Crystals with the zinc-blende structure that contain sulfur: lattice parameter a and density

The table lists lattice parameter a and density for 6 crystals with the zinc-blende structure that contain sulfur, calculated with MACE-MPA-0 in MACE.

| crystal | a (Å) | density (g/cm³) |
|---|---|---|
| HgS | 6.010 | 7.12 |
| CdS | 5.948 | 4.56 |
| ZnS | 5.448 | 4.00 |
| TiS | 5.418 | 3.34 |
| BeS | 4.860 | 2.38 |
| MgS | 5.707 | 2.01 |

By and large, the crystals with the larger lattice parameter a are also those with the higher density. Compare MgS with TiS. With 5.707 Å, MgS has the larger lattice parameter a (against 5.418 Å), yet its density of 2.01 g/cm³ is lower than the 3.34 g/cm³ of TiS. The lattice parameter a is largest for HgS, at 6.010 Å, and smallest for BeS, at 4.860 Å.